The table lists the elastic constant C12, shear modulus and mean nearest-neighbour distance of 8 crystals of space group P4mm, calculated with MACE-MPA-0 in MACE.

```
crystal,C12 (GPa),shear modulus (GPa),mean nearest-neighbour distance (Å)
K2Ca2SbAs,9.59,12,3.16
ZnPdRuPb,97.77,27,2.74
Mn2FeNi4Pt,109.09,86,2.52
FeCo2Ni2Pt3,109.18,87,2.59
MnPdPt2,112.18,64,2.73
TiAlNiRu,135.52,84,2.57
AlCoCuRu,155.64,76,2.51
FeCo2Ni4Pt,159.88,96,2.51
```

In most cases, the crystals with the larger mean nearest-neighbour distance have the lower elastic constant C12. A departure from this pattern appears for MnPdPt2 and Mn2FeNi4Pt. The mean nearest-neighbour distance is larger for MnPdPt2 (2.73 Å) than for Mn2FeNi4Pt (2.52 Å), yet the elastic constant C12 is higher for MnPdPt2 (112.18 GPa) than for Mn2FeNi4Pt (109.09 GPa). Of all crystals listed, FeCo2Ni4Pt has the highest elastic constant C12 (159.88 GPa), while K2Ca2SbAs has the lowest elastic constant C12 (9.59 GPa).